The data set covers 6 crystals of space group R3m that contain nitrogen. For each crystal it gives basal-plane lattice thermal conductivity at 300 K, band gap and maximum zone-centre phonon frequency without LO shift, calculated with r2SCAN using the unnamed code.

```
crystal     basal-plane lattice thermal conductivity at 300 K (W/(m K))  band gap (eV)  max. phonon at Γ, no LO shift (cm⁻¹)
InN                                                                  88           0.00                                588.69
Al2GaIn2N5                                                           79           1.09                                809.08
Ge2SnN4                                                              22           1.44                                870.88
Sc3GaInN5                                                             8           1.50                                664.19
Sc2GaIn2N5                                                            6           2.16                                644.45
Sc2AlIn2N5                                                            7           2.18                                678.84
```

The basal-plane lattice thermal conductivities at 300 K mostly run against the band gaps. A crystal with a larger band gap usually has a lower basal-plane lattice thermal conductivity at 300 K. Compare Sc2AlIn2N5 with Sc2GaIn2N5. The band gap of Sc2AlIn2N5, 2.18 eV, is larger than the 2.16 eV of Sc2GaIn2N5. The basal-plane lattice thermal conductivity at 300 K of Sc2AlIn2N5, 7 W/(m K), is higher than the 6 W/(m K) of Sc2GaIn2N5. This goes against the tendency.

The band gap ranges from 0.00 eV for InN to 2.18 eV for Sc2AlIn2N5. The mean band gap is 1.95 eV for the 3 crystals that contain scandium. For the remaining crystals it is 0.84 eV.